For 8 crystals of space group R-3c that contain copper, the density, mean nearest-neighbour distance and formation energy were calculated with r2SCAN, using VASP. The results are given in the following table.

| crystal | density (g/cm³) | mean nearest-neighbour distance (Å) | formation energy (eV/atom) |
|---|---|---|---|
| LaCuO3 | 7.247 | 2.0530 | -2.2973 |
| NbCuO3 | 6.156 | 1.9832 | -2.1501 |
| Cu2AgSn3 | 8.103 | 2.6256 | 0.0699 |
| CuAg2Sn3 | 8.112 | 2.7283 | 0.0999 |
| TaCu5 | 10.886 | 2.5528 | 0.1690 |
| NbCu5 | 8.941 | 2.5476 | 0.1694 |
| Cu5Mo | 9.274 | 2.5530 | 0.3145 |
| Cu5W | 11.231 | 2.5602 | 0.3706 |

As a tendency, the crystals whose density is higher also show a higher formation energy. LaCuO3 and NbCuO3 do not follow the tendency. The density is 7.247 g/cm³ for LaCuO3 and 6.156 g/cm³ for NbCuO3, so higher for LaCuO3, while the formation energy of LaCuO3 (-2.2973 eV/atom) is lower than that of NbCuO3 (-2.1501 eV/atom). The highest density in the table is that of Cu5W, at 11.231 g/cm³, and the lowest is that of NbCuO3, at 6.156 g/cm³.